Below are r2SCAN results for 15 films that contain tantalum. The calculations were run in VASP and give the ionisation energy, electron affinity and mean nearest-neighbour distance of each crystal.

```
crystal        crystal structure    film  ionisation energy (eV)  electron affinity (eV)  mean nearest-neighbour distance (Å)
TaNbO5(010)               P2_1/m   7.7 Å                   6.786                   3.884                                 1.86
TaAs(110)                 I4_1md   6.1 Å                   4.125                   4.103                                 2.58
TaFeO4(001)               P2_1/c   7.6 Å                   6.150                   5.442                                 1.92
Ta2CoO6(001)            P4_2/mnm   4.5 Å                   8.062                   6.930                                 1.87
TaRhO4(110)               I4_1md   4.7 Å                   7.500                   6.241                                 1.91
Ta2O5(010)                  Cmmm  19.5 Å                   5.872                   4.489                                 1.93
TaTlS3(010)                 Pnma   6.9 Å                   6.271                   3.973                                 2.41
TaNbAsP(010)                  Pc  14.5 Å                   4.030                   3.945                                 2.52
TaAlO4(100)                 C2/m   5.8 Å                   7.967                   3.133                                 1.84
ScTaO4(100)                I-4m2   3.9 Å                   7.651                   2.974                                 1.94
TaInO4(001)                 P2/c  10.3 Å                   7.016                   3.744                                 1.94
TaNbP2(010)                   Pc   9.4 Å                   4.017                   3.992                                 2.47
NaTaN2(11-20)               R-3m   7.8 Å                   3.800                   2.655                                 2.12
TaC(110)             zinc blende   6.8 Å                   4.329                   4.042                                 2.03
TaNO(110)                 P2_1/c  10.5 Å                   5.531                   3.404                                 1.99
```

- Ionisation energy and mean nearest-neighbour distance tend to move in opposite directions. Where the ionisation energy is higher, the mean nearest-neighbour distance is usually smaller.
- Compare TaAs(110) with NaTaN2(11-20). The ionisation energy is 4.125 eV for TaAs(110) and 3.800 eV for NaTaN2(11-20). The mean nearest-neighbour distance, however, is 2.58 Å for TaAs(110) and 2.12 Å for NaTaN2(11-20), so that of TaAs(110) is larger.
- Of all crystals listed, TaAs(110) has the largest mean nearest-neighbour distance (2.58 Å). TaAlO4(100) has the smallest mean nearest-neighbour distance (1.84 Å).